## Films that contain aluminium: work function and maximum atomic spin moment

Calculations with PBEsol in VASP gave the work function and maximum atomic spin moment of 10 films that contain aluminium, which are collected in this table.

```json
[
  {"crystal": "Ti2ZnAl(110)", "crystal structure": "–", "film": "9 Å, Al at the surface", "work function (eV)": 4.67, "max. spin moment of an atom (μB)": 0.29},
  {"crystal": "AlNi3(311)", "crystal structure": "Cu3Au type", "film": "4.2 Å", "work function (eV)": 4.74, "max. spin moment of an atom (μB)": 0.35},
  {"crystal": "Al2Co(11-20)", "crystal structure": "P-3m1", "film": "5.5 Å", "work function (eV)": 4.28, "max. spin moment of an atom (μB)": 1.04},
  {"crystal": "AlCo2Pt(100)", "crystal structure": "I4/mmm", "film": "9.1 Å", "work function (eV)": 4.78, "max. spin moment of an atom (μB)": 1.44},
  {"crystal": "AlInCo4Cu2(001)", "crystal structure": "–", "film": "8 Å, In at the surface", "work function (eV)": 4.39, "max. spin moment of an atom (μB)": 1.45},
  {"crystal": "AlCoNi(11-20)", "crystal structure": "P3m1", "film": "5.2 Å", "work function (eV)": 4.38, "max. spin moment of an atom (μB)": 1.51},
  {"crystal": "Mn2AlInGe2(001)", "crystal structure": "–", "film": "12 Å, In at the surface", "work function (eV)": 4.61, "max. spin moment of an atom (μB)": 1.84},
  {"crystal": "PrAl2Au2(100)", "crystal structure": "P4/nmm", "film": "4.4 Å", "work function (eV)": 3.82, "max. spin moment of an atom (μB)": 2.18},
  {"crystal": "MnAl(101)", "crystal structure": "P4/mmm", "film": "6.4 Å", "work function (eV)": 4.68, "max. spin moment of an atom (μB)": 2.75},
  {"crystal": "AlFe3Co2(110)", "crystal structure": "P4/mmm", "film": "5.9 Å", "work function (eV)": 4.81, "max. spin moment of an atom (μB)": 2.86}
]
```

The calculated maximum atomic spin moment was largest for AlFe3Co2(110) (2.86 μB) and smallest for Ti2ZnAl(110) (0.29 μB). Within this table, no clear connection was found between the maximum atomic spin moment of a crystal and its work function.